### Computed ionisation energy, electron affinity and minimum direct gap for sheets that contain indium

The table below lists the ionisation energy, electron affinity and minimum direct gap of 8 sheets that contain indium, as calculated with PBEsol+D3 in GPAW 26.7.0. The geometries were taken from an earlier relaxation with PBE+D3(BJ).

```json
[
  {"crystal": "InBiSe3", "form": "2 layers", "ionisation energy (eV)": 5.6, "electron affinity (eV)": 5.1, "minimum direct gap (eV)": 0.5},
  {"crystal": "InTe", "form": "3 layers", "ionisation energy (eV)": 4.7, "electron affinity (eV)": 4.0, "minimum direct gap (eV)": 0.8},
  {"crystal": "In2PBr", "form": "single layer", "ionisation energy (eV)": 5.3, "electron affinity (eV)": 5.1, "minimum direct gap (eV)": 0.9},
  {"crystal": "GaInSe2", "form": "2 layers", "ionisation energy (eV)": 5.7, "electron affinity (eV)": 4.7, "minimum direct gap (eV)": 1.0},
  {"crystal": "In2SeS", "form": "2 layers", "ionisation energy (eV)": 6.0, "electron affinity (eV)": 4.9, "minimum direct gap (eV)": 1.2},
  {"crystal": "InSe", "form": "3 layers", "ionisation energy (eV)": 5.5, "electron affinity (eV)": 4.2, "minimum direct gap (eV)": 1.4},
  {"crystal": "InBr3", "form": "2 layers", "ionisation energy (eV)": 7.2, "electron affinity (eV)": 4.6, "minimum direct gap (eV)": 2.7},
  {"crystal": "InClO", "form": "single layer", "ionisation energy (eV)": 7.7, "electron affinity (eV)": 5.1, "minimum direct gap (eV)": 2.9}
]
```

A tendency is apparent: where the minimum direct gap is larger, the ionisation energy is usually higher as well. This does not hold for In2PBr and InBiSe3. The minimum direct gap is 0.9 eV for In2PBr and 0.5 eV for InBiSe3, whereas the ionisation energy is 5.3 eV for In2PBr and 5.6 eV for InBiSe3, so that the ionisation energy of In2PBr is lower.